## Computed distance to the site's neighbours and change in volume per atom for a set of antimony-doped crystals

For each of the 8 antimony-doped crystals below, the distance to the site's neighbours and change in volume per atom were calculated with r2SCAN+D3(BJ), using VASP.

```
crystal,crystal structure,defect,mean distance to neighbours (Å),change in volume (%)
TiTe2,CdI2 type,"Sb-doped, cell of 27 atoms",2.9306,3.3
HfTaTe4,P2/m,"Sb-doped, cell of 24 atoms",2.8285,-0.4
TiSnSe4,P3m1,"Sb-doped, cell of 24 atoms",2.8287,-0.2
HgS,P3_221,"Sb-doped, cell of 24 atoms",2.5722,-3.3
MoTeSe,P-6m2,"Sb-doped, cell of 24 atoms",2.7599,-0.3
WMo3S8,Pmm2,"Sb-doped, cell of 24 atoms",2.7703,2.7
TaS2,P6_3/mmc,"Sb-doped, cell of 24 atoms",2.8756,-0.3
SiO2,I4/mcm,"Sb-doped, cell of 24 atoms",2.0198,3.8
```

No clear trend links the change in volume per atom to the distance to the site's neighbours among these crystals.